The table lists volume per atom, minimum direct gap and density for 6 crystals of space group P3m1. All values were calculated at the PBEsol level with the unnamed code.

```
crystal	volume per atom (Å³)	minimum direct gap (eV)	density (g/cm³)
SiC2	8.9	3.0	3.3
Si4SnC5	11.4	2.1	4.2
MgZn2Te3	29.6	1.3	5.0
Ga2InBN4	11.0	0.8	6.1
Sc4InBAs6	23.6	0.3	4.4
InAgAsCl	27.3	0.3	5.1
```

Crystals that contain indium (3 entries) have a mean minimum direct gap of 0.5 eV, the others one of 2.1 eV. In most cases, the larger the minimum direct gap, the lower the density. The tendency does not hold for Ga2InBN4 compared with Sc4InBAs6. Although Ga2InBN4 has the larger minimum direct gap (0.8 eV, against 0.3 eV for Sc4InBAs6), its density of 6.1 g/cm³ is higher than the 4.4 g/cm³ of Sc4InBAs6.